Values of ionisation energy, minimum direct gap and electron affinity calculated for films that contain magnesium

Listed below are the ionisation energy, minimum direct gap and electron affinity of 9 films that contain magnesium, as calculated with HSE06 using VASP 6.6.1. The structures used here were obtained from a previous relaxation with r2SCAN.

```
crystal	crystal structure	film	ionisation energy (eV)	minimum direct gap (eV)	electron affinity (eV)
Mg2TaN3(010)	C2/m	13.9 Å	5.050	1.168	3.881
MgGeP2(010)	Pna2_1	8.2 Å	5.976	2.339	3.821
CaMg2Sb2(10-11)	P-3m1	7.1 Å	5.252	1.746	3.505
Mg2Si(311)	antifluorite	11.4 Å	3.825	0.454	3.421
Mg2C(110)	antifluorite	7.7 Å	4.210	0.912	3.299
MgZn2CdS4(010)	Cm	7.8 Å	6.912	3.642	3.270
Mg2TeSe(11-20)	–	8 Å, Te at the surface	6.632	3.575	3.072
MgH2(001)	rutile	18.0 Å	6.142	4.999	1.650
Mg5ZnO6(010)	Cmmm	12.7 Å	5.473	4.930	1.545
```

The largest minimum direct gap in the table is found for MgH2(001), at 4.999 eV, and the smallest for Mg2Si(311), at 0.454 eV. In general, a higher ionisation energy is accompanied by a larger minimum direct gap. One deviation from the trend is found when MgZn2CdS4(010) is compared with MgH2(001): with a higher ionisation energy (6.912 eV against 6.142 eV), MgZn2CdS4(010) nevertheless has a minimum direct gap that is smaller (3.642 eV against 4.999 eV). An additional case in which the trend is not obeyed is given by Mg2TeSe(11-20) and Mg5ZnO6(010). Of the two, the higher ionisation energy is found for Mg2TeSe(11-20), at 6.632 eV versus 5.473 eV, while the minimum direct gap of Mg2TeSe(11-20) is smaller, at 3.575 eV versus 4.930 eV.